# Data set: lattice parameter c and minimum direct gap of crystals of space group R-3 that contain oxygen

This data set contains 12 crystals of space group R-3 that contain oxygen. For each, SIESTA 5.4.2 with vdW-DF-C09 provides the calculated lattice parameter c and minimum direct gap.

```
crystal,c (Å),minimum direct gap (eV)
LaScB2O6,16.275,4.791
Ba2LaTaO6,14.651,3.748
Ba2LaSbO6,14.737,3.537
Na2SnH6O6,13.735,3.270
Li2TaSbO6,13.635,2.940
Li2TaNbO6,13.680,2.885
Li2NbSbO6,13.766,2.827
Ba2TaBiO6,14.586,2.533
Na2NbSbO6,13.558,2.369
Ba2BiSbO6,14.626,2.277
Li2SbPO6,12.924,2.053
Li2VSbO6,13.525,1.987
```

As a rule, though not without exceptions, the minimum direct gap is larger where the lattice parameter c is larger. Ba2BiSbO6 breaks the pattern relative to Li2TaSbO6. Its lattice parameter c is larger (14.626 Å against 13.635 Å), while its minimum direct gap is smaller (2.277 eV against 2.940 eV). The 3 crystals that contain lanthanum have a mean lattice parameter c of 15.221 Å. The others average 13.782 Å. Ba2LaSbO6 and Ba2BiSbO6 match closely in lattice parameter c (14.737 Å against 14.626 Å) and still differ clearly in minimum direct gap (3.537 eV against 2.277 eV).